For 14 point defects in crystals that contain chromium, we calculated maximum atomic spin moment and density of states near the Fermi level with r2SCAN, using VASP 6.6.1. The results are given in the following table. Before these calculations, all structures were relaxed with PBEsol.

| crystal | crystal structure | defect | max. spin moment of an atom (μB) | DOS within 0.4 eV of the Fermi level (states/eV per atom) |
|---|---|---|---|---|
| CrPt | P4/mmm | Pt-on-Cr antisite, cell of 32 atoms | 2.864 | 1.04 |
| CrAl2FeCo4 | R-3m | 25% Cd | 2.884 | 0.75 |
| MnCrAs | P4/nmm | V-doped, cell of 24 atoms | 3.490 | 0.65 |
| CrSb2 | I4/mcm | Li interstitial, cell of 25 atoms | 3.102 | 0.52 |
| CrCS | Pmn2_1 | Cr vacancy, cell of 23 atoms | 2.026 | 0.43 |
| Ti2CrN3 | P-3m1 | W-doped, cell of 24 atoms | 2.397 | 0.41 |
| CrW2MoN4 | P-3m1 | W vacancy, cell of 31 atoms | 2.720 | 0.38 |
| TaCrC2 | R-3m | 14.3% Mn | 2.718 | 0.33 |
| CrO2 | rutile | 25% Fe | 2.168 | 0.30 |
| Cr2Se3 | R-3 | Cr vacancy (site 3 of 3), cell of 29 atoms | 2.998 | 0.30 |
| Cr2CuSe4 | spinel | Bi-doped, cell of 28 atoms | 3.095 | 0.26 |
| VCr2O4 | spinel | V vacancy, cell of 27 atoms | 3.020 | 0.16 |
| TaCr3Ag2S8 | R-3m | Ag-on-S antisite (next to 1 Ag, 2 Cr and 1 Ta), cell of 28 atoms | 3.046 | 0.15 |
| Cr4InCuSe8 | F-43m | As-doped, cell of 28 atoms | 3.124 | 0.13 |

Of all entries, the Cr vacancy in CrCS shows the smallest maximum atomic spin moment, 2.026 μB, and V-doped MnCrAs the largest, 3.490 μB. No clear connection between the density of states near the Fermi level and the maximum atomic spin moment can be seen in these data.